### Films that contain aluminium, computed electron affinity and band gap

Below are electron affinity and band gap of 13 films that contain aluminium. The values come from PBEsol calculations run in the unnamed plane-wave code.

| crystal | crystal structure | film | electron affinity (eV) | band gap (eV) |
|---|---|---|---|---|
| Al2O3(11-20) | R-3 | 4.8 Å | 3.50 | 3.52 |
| NbAlO4(010) | Pbcn | 16.9 Å | 4.15 | 2.68 |
| ZnAlNO(100) | Pca2_1 | 11.0 Å | 3.89 | 1.74 |
| AlP(10-10) | wurtzite | 16.7 Å | 3.97 | 1.72 |
| Sc3AlN4(010) | C2/m | 6.2 Å | 2.56 | 0.97 |
| Sc2AlInN4(010) | Cm | 4.7 Å | 3.31 | 0.88 |
| Al2In2PN3(010) | Cm | 5.3 Å | 4.53 | 0.81 |
| Al2GaIn3N6(010) | Cm | 14.9 Å | 4.46 | 0.74 |
| AlIn2P3(010) | Imm2 | 6.1 Å | 4.68 | 0.59 |
| AlGaInSb3(100) | Imm2 | 11.1 Å | 4.14 | 0.45 |
| AlSb(110) | zinc blende | 10.9 Å | 4.42 | 0.44 |
| AlIn4Sb2P3(11-20) | R3m | 6.4 Å | 4.67 | 0.38 |
| Al2In3As5(11-20) | R3m | 6.3 Å | 4.77 | 0.35 |

Crystals with a larger band gap mostly have a smaller electron affinity. NbAlO4(010) and Sc2AlInN4(010) go against this tendency. NbAlO4(010) has the larger band gap (2.68 eV against 0.88 eV), yet its electron affinity is larger: 4.15 eV against 3.31 eV. Likewise, Al2In2PN3(010) does not follow the tendency when set against AlGaInSb3(100). Its band gap is larger (0.81 eV compared with 0.45 eV), and still its electron affinity is larger (4.53 eV compared with 4.14 eV).